We calculated the density, formation energy and mean nearest-neighbour distance of 14 crystals that contain bismuth at the LDA level with CP2K. The values are listed in the table below. Unlike the other columns, the mean atomic mass is obtained from the formula alone and not from the calculations. The densities reported here may be slightly high, as LDA usually yields volumes a little smaller than measured.

```
crystal         structure  mean atomic mass (u)  density (g/cm³)  formation energy (eV/atom)  mean nearest-neighbour distance (Å)
Ga4In4BiSb3As4        R3m                100.76            5.961                       −0.15                               2.5342
NaBiO3               R-3c                 55.99            7.111                       −1.17                               2.1358
GaIn5Bi6            P-4m2                158.14            9.285                        0.00                               3.0412
AlGaIn2Bi2As2        Pmm2                111.77            6.409                       −0.09                               2.5864
GaIn3Bi2Sb2            Cm                134.46            6.656                       −0.05                               2.7421
Ag2BiSbO6              R3                 64.25            7.865                       −0.82                               2.0900
Ga4BiSb2P             I-4                 95.30            6.058                       −0.14                               2.4767
GaIn3BiAs3           Amm2                105.99            6.200                       −0.10                               2.6068
Si3Bi4O12           I-43d                 58.53            6.983                       −2.16                               1.7458
In5BiSb4               Cm                127.01            6.142                       −0.08                               2.8030
Bi8Te9               R-3m                165.90            8.292                       −0.18                               3.0812
ScAlBi2O6           P-6m2                 58.59            7.248                       −2.29                               2.0300
Al2BBiO6               C2                 36.97            5.282                       −2.54                               1.6238
Ge2Bi2Te3Se2           Cm                122.66            7.024                       −0.11                               2.7320
```

In most cases, a crystal whose mean nearest-neighbour distance is larger also has a formation energy that is higher. Bi8Te9 and AlGaIn2Bi2As2 depart from this trend: Bi8Te9 has the larger mean nearest-neighbour distance (3.0812 Å against 2.5864 Å), yet its formation energy is lower (−0.18 eV/atom against −0.09 eV/atom). Of the crystals listed, 5 contain oxygen. Their formation energy averages −1.80 eV/atom, whereas the remaining crystals average −0.10 eV/atom.